## Effective electron mass, elastic constant C12 and band gap of crystals that contain sodium, computed values

For 8 crystals that contain sodium, the effective electron mass, elastic constant C12 and band gap given here were obtained from PBEsol calculations carried out with VASP. Measured band gaps are usually larger than the ones PBEsol gives.

| crystal | structure | electron mass (mₑ) | C12 (GPa) | band gap (eV) |
|---|---|---|---|---|
| Na2SnAs2S6 | P-3 | 0.37 | 30.6 | 0.88 |
| NaZnP | half-Heusler | 0.06 | 27.2 | 0.62 |
| Na2HCl | R-3m | 0.52 | 16.6 | 3.88 |
| NaLiS | P4/nmm | 0.31 | 7.6 | 3.10 |
| KNa2AgO2 | I4mm | 0.70 | 13.3 | 1.78 |
| NaMgCuTe2 | P-4m2 | 0.12 | 19.5 | 1.01 |
| NaReO4 | I4_1/a | 3.26 | 11.0 | 3.50 |
| NaSrIn3P4 | P-43m | 0.05 | 37.6 | 0.34 |

The elastic constant C12 is highest for NaSrIn3P4, at 37.6 GPa, and lowest for NaLiS, at 7.6 GPa. There is a general tendency for the band gap to be smaller in crystals whose elastic constant C12 is higher. The tendency does not hold for every pair. Na2HCl has the higher elastic constant C12 (16.6 GPa against 7.6 GPa for NaLiS), yet its band gap of 3.88 eV is larger than that of NaLiS, at 3.10 eV.